Substitution energy, distance to the site's neighbours and change in volume per atom in a set of tantalum-doped crystals that contain silicon

For 12 tantalum-doped crystals that contain silicon the calculated substitution energy, distance to the site's neighbours and change in volume per atom are given below. The calculations used PET-MAD-S 1.6 and were run in UPET.

| crystal | crystal structure | defect | substitution energy (eV) | mean distance to neighbours (Å) | change in volume (%) |
|---|---|---|---|---|---|
| MoSi2 | P6_222 | Ta-doped, cell of 27 atoms | 0.3 | 2.63 | 0.79 |
| W2MoSi6 | C222 | Ta-doped, cell of 36 atoms | 0.1 | 2.63 | 0.52 |
| Ti3VSi4 | Pmmm | Ta-doped, cell of 32 atoms | 0.8 | 2.76 | 0.48 |
| Ti4Si3Ge | Fmmm | Ta-doped, cell of 32 atoms | 0.8 | 2.79 | 0.41 |
| TiSi2 | Cmcm | Ta-doped, cell of 30 atoms | 0.5 | 2.68 | 0.26 |
| HfTiSi4 | P2/c | Ta-doped, cell of 24 atoms | 0.0 | 2.72 | 0.11 |
| NbSiC2 | P6_3mc | Ta-doped, cell of 32 atoms | -0.1 | 2.06 | -0.01 |
| YNbSi4 | Amm2 | Ta-doped, cell of 30 atoms | 0.3 | 2.72 | -0.16 |
| NbSi2 | P6_422 | Ta-doped, cell of 27 atoms | 0.2 | 2.69 | -0.17 |
| BaSi2 | CdI2 type | Ta-doped, cell of 27 atoms | 2.9 | 2.73 | -1.46 |
| YIr2Si2 | P4/nmm | Ta-doped, cell of 30 atoms | 3.0 | 3.11 | -1.78 |
| Si3PbC4 | P3m1 | Ta-doped, cell of 32 atoms | -4.7 | 2.06 | -2.37 |

The highest substitution energy in the table belongs to Ta-doped YIr2Si2 (3.0 eV), the lowest to Ta-doped Si3PbC4 (-4.7 eV). On the whole, the substitution energy rises with the distance to the site's neighbours: where the distance to the site's neighbours is larger, the substitution energy is mostly higher too. Ta-doped HfTiSi4 and Ta-doped MoSi2 go against this tendency. Ta-doped HfTiSi4 has the larger distance to the site's neighbours (2.72 Å against 2.63 Å), yet its substitution energy is lower (0.0 eV against 0.3 eV).